We begin with a table of 8 crystals that contain tellurium and their effective electron mass, effective hole mass and minimum direct gap. The values come from calculations with PBEsol+D3(BJ), carried out in SIESTA 5.4.2. These calculations start from structures that had been relaxed with PBE+D3(BJ), not with the method used for the values themselves.

```
crystal        structure  electron mass (mₑ)  hole mass (mₑ)  minimum direct gap (eV)
BiSbTeSe2            R3m                0.12           0.116                    0.346
BiSbTeSe2           P2/m                0.11           0.116                    0.315
Ga3InTeSe3          P3m1                0.07           0.118                    0.326
Ga4TeSe3            P3m1                0.08           0.133                    0.398
In8Te2Se3S3           Pm                0.09           0.152                    0.411
Ga3In9TeSe6S5       P31m                0.10           0.188                    0.544
Ga4Te2SeS           P3m1                0.11           0.193                    0.434
Al4Te2SeS           P3m1                0.43           0.357                    1.326
```

Of all the crystals listed, Al4Te2SeS has the largest minimum direct gap, at 1.326 eV. The smallest minimum direct gap belongs to BiSbTeSe2 (P2/m), at 0.315 eV. Crystals with a larger effective hole mass tend to have a larger minimum direct gap as well. The tendency is not without exceptions. Compare Ga3InTeSe3 with BiSbTeSe2 (R3m): the effective hole mass of Ga3InTeSe3, 0.118 mₑ, is larger than the 0.116 mₑ of BiSbTeSe2 (R3m), and yet the minimum direct gap of Ga3InTeSe3, 0.326 eV, is smaller than that of BiSbTeSe2 (R3m), 0.346 eV. The 4 crystals that contain sulfur have a mean minimum direct gap of 0.679 eV, while the others average 0.346 eV.